For 15 crystals that contain nickel I computed the mean nearest-neighbour distance and density with TPSS in VASP 6.6.1. The table gives the results. I list the mean atomic mass for reference. It comes from the formula, not from the calculations.

| crystal | mean nearest-neighbour distance (Å) | mean atomic mass (u) | density (g/cm³) |
|---|---|---|---|
| MnNiP (P-62m) | 2.2491 | 48.20 | 7.2 |
| FeNiSb (P-62m) | 2.5198 | 78.77 | 8.9 |
| Y3Ni13B2 (P6/mmm) | 2.3133 | 58.41 | 7.8 |
| FeCo2NiB2 (Fmm2) | 2.1141 | 42.34 | 8.1 |
| Ga3Ni5 (Cmmm) | 2.4455 | 62.83 | 9.0 |
| SrCaZn5Ni5 (Cmm2) | 2.5404 | 62.34 | 6.8 |
| NiMo3 (Cu3Au type) | 2.7259 | 86.64 | 10.0 |
| Al2NiRu (I4/mmm) | 2.5282 | 53.43 | 7.0 |
| NiPdSiGe (Pmn2_1) | 2.3748 | 66.46 | 7.8 |
| CoNiSi2 (Pmm2) | 2.3434 | 43.45 | 6.5 |
| NiSb (NiAs type) | 2.5771 | 90.23 | 8.8 |
| NiSb (P6_3/mmc) | 2.4998 | 90.23 | 7.2 |
| CoNiSiGe (P2_1) | 2.3374 | 54.59 | 7.9 |
| MnNi3 (Cu3Au type) | 2.4942 | 57.75 | 8.7 |
| Ni5Ge3 (C2/c) | 2.3754 | 63.92 | 8.7 |

In general, where the mean atomic mass is higher, the mean nearest-neighbour distance tends to be larger too. NiPdSiGe and Al2NiRu go against this. NiPdSiGe has the higher mean atomic mass of the two (66.46 u against 53.43 u), but its mean nearest-neighbour distance of 2.3748 Å is smaller than the 2.5282 Å of Al2NiRu. NiSb (P6_3/mmc) and SrCaZn5Ni5 are a further exception: NiSb (P6_3/mmc) has the higher mean atomic mass (90.23 u against 62.34 u), yet its mean nearest-neighbour distance is smaller than that of SrCaZn5Ni5 (2.4998 Å against 2.5404 Å). Of all entries, NiMo3 shows the largest mean nearest-neighbour distance, at 2.7259 Å, while the smallest mean nearest-neighbour distance belongs to FeCo2NiB2, at 2.1141 Å.